Using VASP at the revTPSS level, we computed the maximum atomic spin moment and density of states near the Fermi level of 9 crystals that contain aluminium. The table collects these results. Before the calculations, all structures were relaxed with a different method, PBEsol.

| crystal | structure | max. spin moment of an atom (μB) | DOS within 0.2 eV of the Fermi level (states/eV per atom) |
|---|---|---|---|
| AlNi6Au | P4/mmm | 0.42 | 1.0 |
| Al6WMo | C2/m | 0.43 | 0.4 |
| Al5CoNi2CuIr | Pm | 0.40 | 0.3 |
| Al5CoCuPt2Ir | Pm | 0.63 | 0.3 |
| AlCoNi6 | P4/mmm | 1.83 | 1.0 |
| AlCo | P3m1 | 1.35 | 0.9 |
| Al3Co | R-3m | 0.67 | 0.5 |
| MnAl | P4/mmm | 2.32 | 0.5 |
| AlNi6Pd | P4/mmm | 0.50 | 1.2 |

Knowing the maximum atomic spin moment of a crystal here tells us little about its density of states near the Fermi level. If we take only the 4 crystals that contain nickel, we find a mean density of states near the Fermi level of 0.9 states/eV per atom, compared with 0.5 states/eV per atom for all others.